Each row is one of 8 crystals that contain rhodium. The density of states near the Fermi level and net spin moment per atom come from calculations with PBE. The program was FLEUR. The structures were relaxed beforehand with PBEsol.

```
crystal   structure  DOS within 0.2 eV of the Fermi level (states/eV per atom)  net moment per atom (μB)
MnRh2Sn     Heusler                                                        0.5                      1.18
AlFeNiRh       Pmmm                                                        0.9                      0.93
Cu2PtRh        P3m1                                                        1.0                      0.11
Co6NiRh          Pm                                                        1.2                      1.39
AlCo2Rh        R-3m                                                        1.3                      0.57
CoPt2Rh        C2/m                                                        1.4                      0.77
Co2Rh3Ru       C2/m                                                        1.4                      0.48
DyRh3C        Pm-3m                                                        3.3                      0.99
```

Knowing the net spin moment per atom of a crystal here does not help to guess its density of states near the Fermi level. The highest density of states near the Fermi level belongs to DyRh3C, with 3.3 states/eV per atom. The lowest density of states near the Fermi level belongs to MnRh2Sn, with 0.5 states/eV per atom.